**Computed longitudinal speed of sound, degree of spin polarisation near the Fermi level and Young's modulus for crystals that contain platinum**

For 10 crystals that contain platinum, the longitudinal speed of sound, degree of spin polarisation near the Fermi level and Young's modulus were calculated with PBEsol using VASP. The results are tabulated below.

```
crystal      structure  longitudinal speed of sound (km/s)  degree of spin polarisation (%)  Young's modulus (GPa)
Co7Pt            Fm-3m                                 5.8                            73.10                    290
FeCoPt2           Pmmm                                 4.9                            59.54                    282
TiPt2             Cmmm                                 4.9                            21.03                    278
FeNi6Pt          Fm-3m                                 5.7                            68.24                    269
AlCo2Pt           Pmmm                                 5.3                            62.98                    228
GdPt3       Cu3Au type                                 4.1                             2.79                    212
LiFePt2         P4/mmm                                 4.3                            53.55                    166
MnPt              R-3m                                 4.2                            11.02                    166
LiTiFePt         F-43m                                 4.6                            56.41                    141
MnPtAs    half-Heusler                                 4.0                            89.46                     53
```

- The Young's modulus mostly rose with the longitudinal speed of sound across the table.
- Against this, LiTiFePt had a higher longitudinal speed of sound than GdPt3 (4.6 km/s and 4.1 km/s), while its Young's modulus was lower (141 GPa and 212 GPa).
- Co7Pt had the highest Young's modulus, at 290 GPa, and MnPtAs the lowest, at 53 GPa.
- The mean Young's modulus was 267 GPa for the 3 crystals that contain cobalt and 184 GPa for all other entries.